# Crystals of three elements, band gaps

Table of band gaps, calculated with HSE06+D3(BJ) in the unnamed plane-wave code, covering 15 crystals of three elements. The crystal structures used here come from relaxations done with PBE+D3(BJ). The mean atomic mass is not a calculated result but follows from the formula.

| crystal | structure | mean atomic mass (u) | band gap (eV) |
|---|---|---|---|
| AlB7N8 | P-6m2 | 13.42 | 4.01 |
| SnSeS | P3m1 | 76.58 | 1.48 |
| Ga3InSe4 | P3m1 | 79.98 | 1.38 |
| W3Se2S4 | Cm | 93.08 | 1.36 |
| W4Se5S3 | Cm | 102.20 | 1.33 |
| WTeS | P1 | 114.50 | 1.32 |
| SiSeS | P3m1 | 46.37 | 1.32 |
| As4SeS5 | Cm | 53.90 | 1.29 |
| MoSeS | P6_3mc | 68.99 | 1.18 |
| WTeS | Pm | 114.50 | 1.15 |
| ZrSeS | P3m1 | 67.42 | 1.06 |
| As2Se2S | C2/m | 67.97 | 1.01 |
| B7SbN8 | P-6m2 | 19.34 | 0.00 |
| SnSeS | P6_3mc | 76.58 | 0.00 |
| InB7N8 | P-6m2 | 18.91 | 0.00 |

In this table the mean atomic mass and the band gap show no clear relation.